## Exercise: comparing Young's modulus, Poisson's ratio and Debye temperature across crystals of space group R3

For this exercise, 12 crystals of space group R3 were calculated with PET-MAD-S 1.6 in UPET 0.3.1, and the table gives their Young's modulus, Poisson's ratio and Debye temperature.

| crystal | Young's modulus (GPa) | Poisson's ratio | elastic Debye temperature (K) |
|---|---|---|---|
| Hf3Si3N8 | 206.2 | 0.2761 | 481.21 |
| HfCd2GeO6 | 148.3 | 0.3467 | 386.34 |
| Ga3Pd4Si | 130.8 | 0.3433 | 310.61 |
| Al3Pd4Pb | 124.3 | 0.3368 | 297.03 |
| ScAl2GaS6 | 103.2 | 0.3168 | 438.14 |
| ScAlGa2S6 | 93.9 | 0.3309 | 394.63 |
| Pd4Sb4TeSe3 | 79.6 | 0.3313 | 230.65 |
| Pd4Sb4Te3Se | 77.7 | 0.3250 | 221.82 |
| Pd4Bi4Te3Se | 74.2 | 0.3318 | 194.92 |
| Pd4Bi4TeSe3 | 73.1 | 0.3419 | 197.08 |
| Hf3Ge3N8 | 67.7 | 0.4280 | 250.09 |
| K6NbAsSe8 | 16.1 | 0.3397 | 140.83 |

The highest Debye temperature in the table is that of Hf3Si3N8, at 481.21 K. At the other end stands K6NbAsSe8, with 140.83 K. On the whole, a higher Young's modulus goes with a higher Debye temperature in this table. Not every pair follows this. Although HfCd2GeO6 has a higher Young's modulus than ScAl2GaS6 (148.3 GPa against 103.2 GPa), its Debye temperature is lower (386.34 K against 438.14 K). A mean Debye temperature of 197.06 K is found for the 5 crystals that contain selenium, and one of 365.44 K for the rest.